I calculated the Young's modulus, density and longitudinal speed of sound for 6 crystals of space group P4/mmm that contain oxygen with r2SCAN, using VASP, and list the results below.

```
crystal    Young's modulus (GPa)  density (g/cm³)  longitudinal speed of sound (km/s)
TaAlPb2O6                    295            9.746                                6.02
WSO2                         249            6.039                                7.23
Ba2ZrPbO6                    219            7.232                                6.06
Sr2InSbO6                    197            6.140                                6.39
SrCuO2                       181            5.745                                6.19
SrCaO2                       169            4.224                                6.80
```

The density ranges from 4.224 g/cm³ for SrCaO2 to 9.746 g/cm³ for TaAlPb2O6. As a rule, a higher Young's modulus goes with a higher density in this table, with some exceptions. The tendency does not hold for WSO2 and Ba2ZrPbO6. Although WSO2 has the higher Young's modulus, 249 GPa compared with 219 GPa, its density of 6.039 g/cm³ is lower than the 7.232 g/cm³ of Ba2ZrPbO6. Mean density: 5.370 g/cm³ for the 3 crystals that contain strontium, 7.672 g/cm³ for the rest.